## Crystals that contain indium: minimum direct gap and volume per atom from calculation

The table below lists the minimum direct gap and volume per atom of 8 crystals that contain indium, all calculated with PBEsol in VASP.

```
crystal    structure  minimum direct gap (eV)  volume per atom (Å³)
Al3InN4         Pmm2                      2.0                  11.6
Zn2InAgS4      I-42m                      1.0                  21.4
Sr2TaInO6       C2/m                      4.0                  13.4
Ca2In2O5        C2/c                      1.0                  13.6
Sc3InO6          R-3                      3.9                  11.9
InCdPS           R3m                      0.7                  25.1
Sc2AlInN4       Pmm2                      1.4                  10.9
ScIn5N6           R3                      0.6                  15.3
```

The largest volume per atom in the table belongs to InCdPS, at 25.1 Å³, and the smallest volume per atom to Sc2AlInN4, at 10.9 Å³. Where the minimum direct gap is larger, the volume per atom is usually smaller. One pair that goes against it is Sr2TaInO6 and Sc2AlInN4. Although Sr2TaInO6 has the larger minimum direct gap, 4.0 eV compared with 1.4 eV, its volume per atom of 13.4 Å³ is larger than the 10.9 Å³ of Sc2AlInN4.